Crystals that contain scandium: band gap and effective hole mass

For 8 crystals that contain scandium I ran r2SCAN calculations in GPAW 26.7.0. The table gives the resulting band gap and effective hole mass.

```
crystal            band gap (eV)  hole mass (mₑ)
Y3Sc2InN6 (P2/m)           0.984             0.4
MgSc2Se4 (spinel)          1.540             0.5
ScTaVAlO8 (I-4)            2.623             1.5
Sc3Al2InN6 (Pmm2)          1.436             0.5
ScAlAs2 (P-4m2)            1.261             0.9
YSc2AlInN5 (Imm2)          1.216             0.5
ScAgS2 (P3m1)              1.842             0.5
ScTaO4 (Pc)                3.474             3.2
```

- Of all entries, ScTaO4 has the largest band gap (3.474 eV) and Y3Sc2InN6 the smallest (0.984 eV).
- The effective hole mass and the band gap tend to rise together in this table.
- Compare ScAlAs2 and ScAgS2. The effective hole mass of ScAlAs2 is larger (0.9 mₑ against 0.5 mₑ), but its band gap, 1.261 eV, is smaller than that of ScAgS2, 1.842 eV.
- The 3 crystals that contain indium have a mean band gap of 1.212 eV. The others average 2.148 eV.